This table contains 11 films with (0001) faces with their surface energy and electron affinity, calculated with PBEsol in Quantum ESPRESSO.

| crystal | crystal structure | film | surface energy (J/m²) | electron affinity (eV) |
|---|---|---|---|---|
| In2S3(0001) | R-3c | 8.8 Å | 0.103 | 5.1 |
| Cu3AuO2(0001) | R-3m | 8.7 Å | 0.517 | 5.1 |
| Ga3NO3(0001) | P6_3/m | 6.2 Å | 1.098 | 4.6 |
| Sb(0001) | R-3m | 3.7 Å | 0.268 | 4.2 |
| Al2S3(0001) | R-3c | 5.4 Å | 0.538 | 4.0 |
| ScInO3(0001) | R-3 | 14.4 Å | 1.228 | 3.3 |
| MgSnO3(0001) | R-3 | 14.1 Å | 0.974 | 3.3 |
| Sc2O3(0001) | P-3m1 | 16.7 Å | 0.609 | 3.2 |
| Na3Bi(0001) | P6_3/mmc | 14.4 Å | 0.266 | 2.8 |
| LiNbO3(0001) | R-3 | 18.9 Å | 0.281 | 2.8 |
| Bi2O3(0001) | R-3c | 6.9 Å | 0.470 | 2.0 |

No clear dependence of surface energy on electron affinity is apparent in these data.